Below, the maximum atomic spin moment and degree of spin polarisation near the Fermi level of 10 crystals of space group P4/nmm are shown. These values were obtained from PBEsol calculations in FLEUR MaX-R8.1. The mean atomic mass was not calculated here. It is given by the chemical formula alone.

| crystal | max. spin moment of an atom (μB) | degree of spin polarisation (%) | mean atomic mass (u) |
|---|---|---|---|
| SmPTe | 5.4 | 86.3 | 103 |
| Mn2Sb | 2.9 | 9.1 | 77 |
| Mn2As | 2.8 | 28.9 | 62 |
| PrAl2Au2 | 2.1 | 81.8 | 118 |
| MgMnGe | 2.0 | 16.5 | 51 |
| CaMnSi | 1.9 | 3.3 | 41 |
| LaMnSi | 1.8 | 64.9 | 74 |
| NiPd | 0.8 | 65.5 | 83 |
| CeGa2Pd2 | 0.6 | 46.5 | 98 |
| NiCu | 0.4 | 54.8 | 61 |

When the crystals are compared, a higher mean atomic mass is usually matched by a higher degree of spin polarisation near the Fermi level. Against this tendency, the degree of spin polarisation near the Fermi level of Mn2Sb (9.1 %) is lower than that of NiCu (54.8 %), although Mn2Sb has a higher mean atomic mass (77 u against 61 u). Averaged over the 5 crystals that contain manganese, the degree of spin polarisation near the Fermi level is 24.5 %. Averaged over the others, it is 67.0 %. At the top of the range in degree of spin polarisation near the Fermi level stands SmPTe, with 86.3 %. At the bottom stands CaMnSi, with 3.3 %.